Each of the 10 point defects in crystals that contain phosphorus in this table has its maximum gap near the Fermi level, change in volume per atom and distance to the site's neighbours given, calculated with r2SCAN in VASP.

```
crystal,crystal structure,defect,max. gap near the Fermi level (eV),change in volume (%),mean distance to neighbours (Å)
B6P5N,Cm,"Si-doped, cell of 48 atoms",1.33,1.8,1.83
Al4As3P,Amm2,"N-doped, cell of 32 atoms",1.31,-3.9,2.02
B6AsP5,Cm,20% Si,0.60,1.5,2.04
AlGa3P4,P-42m,"16.7% Si, +2.4% biaxial strain in the (001) plane",1.25,-1.5,2.33
BP,wurtzite,4.17% Sn,1.01,3.9,2.35
Al5Sb2As2P,Cm,"Ge-doped, cell of 30 atoms",0.81,-1.6,2.46
Ga2AsP,P-4m2,12.5% Hg,0.74,2.6,2.52
Al2AsP,Cm,8.33% Cd,1.39,1.6,2.58
In4As3P,P-4m2,"Cd-doped, cell of 32 atoms",0.27,-0.2,2.61
Al4SbAsP2,R3m,"Te-doped, cell of 32 atoms",0.86,-0.5,2.68
```

The change in volume per atom ranges from -3.9 % for N-doped Al4As3P up to 3.9 % for BP with 4.17% Sn. Sorting by change in volume per atom does not bring the distance to the site's neighbours into any clear order. Mean change in volume per atom: -1.2 % for the 5 crystals that contain aluminium, 1.9 % for all others.